### Work function and density of states near the Fermi level for a set of films that contain tungsten

This entry collects 12 films that contain tungsten. For each one, the work function and density of states near the Fermi level were calculated with r2SCAN+rVV10, and the runs were done in VASP. The geometries used here come from an earlier relaxation with r2SCAN, not with the method that produced the tabulated values.

| crystal | crystal structure | film | work function (eV) | DOS within 0.2 eV of the Fermi level (states/eV per atom) |
|---|---|---|---|---|
| WAs(110) | I4_1md | 4.7 Å | 4.990 | 0.405 |
| WSi2(110) | I4/mmm | 11.3 Å | 4.340 | 0.408 |
| W2MoSi4Ge2(100) | Fmm2 | 9.2 Å | 4.379 | 0.492 |
| WGe2(100) | I4/mmm | 8.3 Å | 4.923 | 0.498 |
| VWSi4(010) | Cmmm | 11.7 Å | 4.482 | 0.538 |
| CoWP(001) | Pnma | 6.7 Å | 4.329 | 0.560 |
| HfWO4(010) | Cmmm | 13.9 Å | 3.264 | 0.585 |
| RuWO4(100) | Cmmm | 10.2 Å | 5.792 | 0.597 |
| IrW(001) | Pmma | 19.2 Å | 5.200 | 0.701 |
| Ta2W2Mo(010) | Cm | 9.0 Å | 4.834 | 0.728 |
| WMo2(100) | Fmmm | 7.8 Å | 4.222 | 0.887 |
| TaWMo(100) | Fmm2 | 7.9 Å | 4.185 | 0.944 |

Of all entries, TaWMo(100) has the highest density of states near the Fermi level (0.944 states/eV per atom) and WAs(110) has the lowest density of states near the Fermi level (0.405 states/eV per atom). In this table the work function and the density of states near the Fermi level show no clear relation to each other. Averaged over the 4 crystals that contain molybdenum, the density of states near the Fermi level is 0.763 states/eV per atom, compared with 0.536 states/eV per atom for the rest.